Here we look at 8 crystals of two elements. Their density and volume per atom were calculated with PBEsol in VASP 6.6.1 and are given in the table. We list the mean atomic mass for reference. It is worked out from the formula, not from the calculations.

```
crystal  structure  density (g/cm³)  volume per atom (Å³)  mean atomic mass (u)
MgH2           P-1             1.30                  11.2                     9
TiC      rock salt             5.02                   9.9                    30
CoSi        P6/mmm             5.92                  12.2                    44
LaH2      fluorite             5.35                  14.6                    47
ZnS             P1             4.13                  19.6                    49
Zr2O        rutile             7.04                  15.6                    66
PbSe      P6_3/mmc             6.81                  34.9                   143
WSb      NiAs type            12.01                  21.1                   153
```

The mean atomic mass and the volume per atom mostly rise together here. TiC and MgH2 go against this. Although TiC has the higher mean atomic mass of the two, 30 u against 9 u, its volume per atom is smaller, 9.9 Å³ against 11.2 Å³. Of the crystals in the table, PbSe has the largest volume per atom, at 34.9 Å³, and TiC has the smallest volume per atom, at 9.9 Å³.